**Calculated outward shift of the neighbours, maximum shift of a host atom and defect formation energy of point defects in crystals that contain barium**

We report the outward shift of the neighbours, maximum shift of a host atom and defect formation energy of 16 point defects in crystals that contain barium. The values were obtained from PET-OMAD-S calculations in UPET.

| crystal | crystal structure | defect | mean outward shift of neighbours (Å) | max. shift of a host atom (Å) | defect formation energy (eV) |
|---|---|---|---|---|---|
| BaHfBiSb | R3m | Ba-on-Hf antisite, cell of 28 atoms | 0.33 | 0.362 | -0.17 |
| Ba2AuPtAs2 | P-6m2 | Au-on-Pt antisite, cell of 24 atoms | 0.08 | 0.079 | 0.06 |
| KBaNa4 | P-6m2 | Na-on-K antisite, cell of 36 atoms | -0.06 | 0.134 | 0.09 |
| Ba5Ge3 | P4/ncc | Ge vacancy (next to 1 Ge), cell of 31 atoms | -0.06 | 0.199 | 0.22 |
| Ba | bcc | Ba vacancy, cell of 31 atoms | -0.17 | 0.174 | 0.72 |
| BaCu3O4 | Cmmm | Cu vacancy (site 2 of 2), cell of 31 atoms | 0.21 | 0.248 | 1.08 |
| BaAl4 | I4/mmm | Al vacancy (4-fold site), cell of 44 atoms | -0.08 | 0.107 | 1.21 |
| BaAl2 | cubic Laves | Ba vacancy, cell of 23 atoms | -0.05 | 0.137 | 1.35 |
| BaZnGaPt | R3m | Ba vacancy, cell of 31 atoms | -0.03 | 0.726 | 2.04 |
| BaSrZrNbO6 | F-43m | Ba vacancy, cell of 39 atoms | 0.08 | 0.077 | 2.23 |
| BaIr2B2 | I4/mmm | Ba vacancy, cell of 24 atoms | -0.01 | 0.206 | 2.53 |
| BaPtSi | P2_13 | Pt vacancy, cell of 23 atoms | 0.18 | 0.239 | 2.82 |
| BaMo6S8 | R-3 | S vacancy (4-fold site), cell of 29 atoms | 0.04 | 0.143 | 3.39 |
| BaAg2As2 | I4/mmm | Ba vacancy, cell of 24 atoms | -0.04 | 0.112 | 3.49 |
| Ba2CaNb4PbO12 | I4/mmm | Pb-on-Ba antisite, cell of 40 atoms | -0.01 | 0.395 | 4.32 |
| Ba3Ti2TaO9 | Cmmm | Ti vacancy, cell of 29 atoms | 0.18 | 0.220 | 9.04 |

No consistent trend connects the defect formation energy with the maximum shift of a host atom in this table. Separating the 4 crystals that contain oxygen from the rest gives mean defect formation energy values of 4.17 eV and 1.48 eV, respectively.